We calculated the density, volume per atom and shear modulus of 12 crystals of space group Imm2 with rigid-ion Morse, using LAMMPS 22 Jul 2025, and collected the results in the table below.

| crystal | density (g/cm³) | volume per atom (Å³) | shear modulus (GPa) |
|---|---|---|---|
| Mg4Zn3O7 | 5.16 | 9.32 | 105.79 |
| Mg2Zn2SiGeO8 | 4.90 | 9.88 | 91.68 |
| Mg2Zn2SiSnO8 | 5.07 | 10.63 | 52.42 |
| MgSc2ZnAl2O8 | 4.00 | 10.72 | 79.33 |
| Zn2NiO3 | 5.60 | 11.73 | 36.63 |
| Zn2CoO3 | 5.59 | 11.77 | 36.10 |
| Mg2Zn3O5 | 4.55 | 11.84 | 34.61 |
| MnZn2O3 | 5.24 | 12.35 | 30.44 |
| SrCaSn2O6 | 5.92 | 12.93 | 85.01 |
| SrCaZr2O6 | 4.95 | 13.63 | 89.05 |
| Si3Ge2O10 | 1.81 | 23.81 | 25.80 |
| Si3Sn2O10 | 1.93 | 27.57 | 16.69 |

In general, a higher shear modulus went together with a smaller volume per atom, although not in every case. The tendency did not hold for SrCaZr2O6 compared with Zn2NiO3: with a higher shear modulus (89.05 GPa against 36.63 GPa), SrCaZr2O6 had a larger volume per atom, 13.63 Å³ against 11.73 Å³. A further exception was found for SrCaSn2O6 and Zn2CoO3: SrCaSn2O6 had the higher shear modulus (85.01 GPa against 36.10 GPa), yet its volume per atom of 12.93 Å³ was larger than the 11.77 Å³ of Zn2CoO3. The highest shear modulus in the table was found for Mg4Zn3O7, at 105.79 GPa, and the lowest for Si3Sn2O10, at 16.69 GPa.